# Values of lattice parameter a and density for a set of crystals of space group I4/mmm that contain tantalum

The table lists lattice parameter a and density for 9 crystals of space group I4/mmm that contain tantalum. I calculated every value with r2SCAN+rVV10, running VASP 6.6.1.

\begin{tabular}{lrr}
\hline
crystal & a (Å) & density (g/cm³) \\
\hline
TaW2 & 3.1876 & 18.6 \\
TaAu2 & 3.4054 & 18.5 \\
Ta & 2.7790 & 16.4 \\
TaPd3 & 3.8895 & 13.7 \\
TaAs2 & 3.4171 & 11.1 \\
TaSi2 & 3.2643 & 9.1 \\
BaLi2Ta2O7 & 3.9904 & 7.3 \\
TaAl3 & 3.8297 & 7.0 \\
SrLi2Ta2O7 & 3.9522 & 6.8 \\
\hline
\end{tabular}

Looking at lattice parameter a, BaLi2Ta2O7 comes out highest at 3.9904 Å and Ta lowest at 2.7790 Å. Where the lattice parameter a is larger, the density tends to be lower. TaPd3 and TaSi2 go the other way. The lattice parameter a is 3.8895 Å for TaPd3 and 3.2643 Å for TaSi2, so larger for TaPd3, but the density of TaPd3 is higher, 13.7 g/cm³ against 9.1 g/cm³. Although TaAu2 and TaAs2 are nearly matched in lattice parameter a (3.4054 Å and 3.4171 Å), their density is quite different, 18.5 g/cm³ for TaAu2 and 11.1 g/cm³ for TaAs2.